This table lists the volume per atom and density of 15 crystals of space group Immm, which I calculated with r2SCAN in VASP 6.6.1.

| crystal | volume per atom (Å³) | density (g/cm³) |
|---|---|---|
| MoB4 | 8.51 | 5.432 |
| Ti3CN2 | 9.73 | 5.224 |
| MgScB4 | 9.85 | 3.161 |
| Hf2GeSnO8 | 11.58 | 8.080 |
| Zr4HfN5 | 11.95 | 8.521 |
| Zr3CN2 | 12.41 | 6.994 |
| Mo3PbO8 | 12.55 | 6.869 |
| ZrHf4C5 | 12.57 | 11.434 |
| Ta3NbSiC3 | 12.58 | 11.545 |
| Hf3AlN2 | 14.75 | 11.080 |
| Zn3Se2S | 17.96 | 5.951 |
| CsO | 26.43 | 4.677 |
| ZnCd2Br4F2 | 27.60 | 4.330 |
| RbK2Cl3 | 32.79 | 2.279 |
| Ba3Al2Pb2 | 36.91 | 5.658 |

Knowing the density of a crystal in this table tells little about its volume per atom. Density is the mean atomic mass divided by the volume per atom. With the mass in u and the volume in Å³, multiplying by 1.6605 gives the density in g/cm³. Of the crystals in the table, 4 contain hafnium. Their mean density is 9.779 g/cm³, while the others average 5.647 g/cm³.